This table holds calculated net spin moments per atom for 9 crystals that contain vanadium. The method was HSE06, and the program was the unnamed code. All calculations use structures relaxed with PBEsol. Mean atomic masses come from the formulas, not from the calculations.

| crystal | net moment per atom (μB) | mean atomic mass (u) |
|---|---|---|
| VNF (Cmmm) | 0.33 | 28.0 |
| TaVO4 (Pnc2) | 0.33 | 49.3 |
| VBe3O4 (Pm-3m) | 0.00 | 17.7 |
| ZrVN2 (P-3m1) | 0.39 | 42.5 |
| NbVO4 (Cmmm) | 0.33 | 34.6 |
| VCrO3 (R3c) | 0.20 | 30.2 |
| VW3N4 (P3m1) | 0.13 | 82.3 |
| TiVO4 (Pmn2_1) | 0.17 | 27.1 |
| NbVAs2Cl2 (P2/m) | 0.00 | 60.8 |

In these data, net spin moment per atom does not follow mean atomic mass in any clear way.